**Calculated ionisation energy and minimum direct gap of sheets that contain chlorine**

The table lists the ionisation energy and minimum direct gap of 10 sheets that contain chlorine, calculated with PBE0@PBE in GPAW 26.7.0. All crystal structures were relaxed beforehand with PBE+D3(BJ).

```
crystal             form  ionisation energy (eV)  minimum direct gap (eV)
NbS2Cl2         2 layers                   6.269                     3.13
AlCl3           3 layers                   9.181                     7.55
GaTeCl      single layer                   7.364                     3.97
MgCdCl4         2 layers                   9.313                     6.33
ZnCdCl4         2 layers                   9.214                     6.03
MgCl2           2 layers                   9.569                     8.07
CdCl2           3 layers                   9.338                     5.72
AlGaCl6     single layer                   9.278                     6.15
MgZnCl4         2 layers                   9.352                     6.88
LiBiBr2Cl2      5 layers                   7.745                     4.46
```

The ionisation energy ranges from 6.269 eV for NbS2Cl2 to 9.569 eV for MgCl2. Crystals with a higher ionisation energy tend to have a larger minimum direct gap, although not without exception.

Although the ionisation energy of CdCl2 (9.338 eV) is higher than that of AlCl3 (9.181 eV), the minimum direct gap of CdCl2 (5.72 eV) is smaller than that of AlCl3 (7.55 eV). The mean ionisation energy is 9.411 eV over the 3 entries that contain magnesium and 8.341 eV over all other entries.